**Mean nearest-neighbour distance, lattice parameter b and effective electron mass of crystals of space group Pm that contain sulfur**

For 10 crystals of space group Pm that contain sulfur, I ran LDA calculations in VASP and collected the mean nearest-neighbour distance, lattice parameter b and effective electron mass in the table below. The mean atomic mass is not a calculated result. It follows directly from the chemical formula.

```
crystal        mean nearest-neighbour distance (Å)  mean atomic mass (u)   b (Å)  electron mass (mₑ)
Mg3Zn5S8                                      2.32                 41.02  3.8212               0.190
Mg3Zn4CdS8                                    2.34                 43.96  3.8612               0.186
Mg3Cd5S8                                      2.45                 55.72  4.0501               0.169
Mg3Cd4HgS8                                    2.45                 61.23  4.0605               0.159
Zn5Cd2HgS8                                    2.33                 63.05  3.8511               0.137
MgZn3Se3S                                     2.39                 61.18  3.9475               0.126
Zn5CdHg2S8                                    2.33                 68.56  3.8534               0.123
MgZnCd4Se5S                                   2.50                 80.52  4.1552               0.087
Zn8Cd2Te5Se4S                                 2.46                 86.69  4.1423               0.078
Cd4TeSe2S                                     2.58                 95.91  4.2900               0.048
```

There is a tendency for the mean nearest-neighbour distance to be larger where the lattice parameter b is larger. The extremes of the lattice parameter b are Cd4TeSe2S at 4.2900 Å and Mg3Zn5S8 at 3.8212 Å. The 4 crystals that contain selenium have a mean lattice parameter b of 4.1338 Å, against 3.9163 Å for the rest.